This table gives maximum zone-centre phonon frequency without LO shift, minimum optical phonon frequency and density for 8 crystals of space group Fm-3m. None of these values are measured. They come from LDA calculations carried out in GPAW.

```
crystal    max. phonon at Γ, no LO shift (cm⁻¹)  min. optical phonon at Γ (cm⁻¹)  density (g/cm³)
ZrGe2SnO6                                893.03                          -270.67              5.9
Cs2InBiF6                                427.96                           -89.32              5.6
Cs2TlNiF6                                458.78                            74.55              6.5
Cs2TlFeF6                                515.13                           -40.98              5.9
Li3Mg                                    344.71                           226.67              1.0
AgW3                                     168.50                            96.63             17.6
AlAg3                                    205.35                           120.90              9.2
Cs2TlBiF6                                470.13                           -91.35              6.1
```

Crystals with a higher maximum zone-centre phonon frequency without LO shift mostly have a lower minimum optical phonon frequency, though this is a tendency and not a strict rule. The trend does not hold for Li3Mg and AgW3. The maximum zone-centre phonon frequency without LO shift is 344.71 cm⁻¹ for Li3Mg and 168.50 cm⁻¹ for AgW3, while the minimum optical phonon frequency is 226.67 cm⁻¹ and 96.63 cm⁻¹ respectively, so the minimum optical phonon frequency of Li3Mg is higher. The phonon table uses negative numbers to denote imaginary frequencies. Where one occurs, the conclusion is that the structure is not stable in the form given.